# Calculated formation energy, density and mean nearest-neighbour distance for crystals that contain germanium

This entry holds the formation energy, density and mean nearest-neighbour distance of 17 crystals that contain germanium, as calculated with PBEsol in VASP. Unlike the other columns, the mean atomic mass is taken from the formula rather than calculated.

| crystal | structure | formation energy (eV/atom) | density (g/cm³) | mean nearest-neighbour distance (Å) | mean atomic mass (u) |
|---|---|---|---|---|---|
| W2SiGeO8 | P-4m2 | -1.729 | 3.29 | 1.747 | 49.70 |
| Hf2TiGeO8 | P-42m | -3.067 | 8.27 | 1.883 | 50.46 |
| ZrHfGe2O8 | P-1 | -2.603 | 6.88 | 1.922 | 45.25 |
| Zr2HfGeO8 | P-4m2 | -2.986 | 7.19 | 2.008 | 46.80 |
| Na3Cr3GeO8 | P2/m | -1.954 | 4.41 | 2.028 | 28.37 |
| NbSi3Ge2C2 | Amm2 | 0.283 | 4.61 | 2.036 | 43.31 |
| Si2Ge5C | P-42m | 0.296 | 4.71 | 2.206 | 53.92 |
| GeSn3C2 | Cmc2_1 | 0.697 | 6.53 | 2.263 | 75.46 |
| Hf2Si3Ge4C | R3m | 0.182 | 7.15 | 2.324 | 74.38 |
| MgCo6Ge6 | P6/mmm | -0.317 | 8.21 | 2.417 | 62.59 |
| PdPtSiGe | Pmn2_1 | -0.599 | 10.85 | 2.450 | 100.55 |
| PdPtGe2 | Pmn2_1 | -0.517 | 11.58 | 2.484 | 111.69 |
| SiGe4Sn2Pb | Pm | 0.157 | 5.82 | 2.545 | 95.40 |
| BaAg2GeSe4 | I-42m | -0.693 | 5.96 | 2.562 | 92.70 |
| NbV2WGe8 | Pmmm | -0.217 | 8.93 | 2.655 | 79.97 |
| TlAuGe | P6_3mc | 0.106 | 11.91 | 2.713 | 157.99 |
| HgGeTeSe | P4/mmm | -0.082 | 8.10 | 2.880 | 119.95 |

Crystals with a higher mean atomic mass tend to have a larger mean nearest-neighbour distance as well, though not in every case. W2SiGeO8 and Na3Cr3GeO8 go against this tendency. W2SiGeO8 has the higher mean atomic mass (49.70 u against 28.37 u), yet its mean nearest-neighbour distance is smaller (1.747 Å against 2.028 Å). Hf2TiGeO8 and NbSi3Ge2C2 form another exception: Hf2TiGeO8 has the higher mean atomic mass (50.46 u against 43.31 u), yet its mean nearest-neighbour distance, 1.883 Å, is smaller than the 2.036 Å of NbSi3Ge2C2. The mean nearest-neighbour distance is largest for HgGeTeSe, with 2.880 Å, and smallest for W2SiGeO8, with 1.747 Å.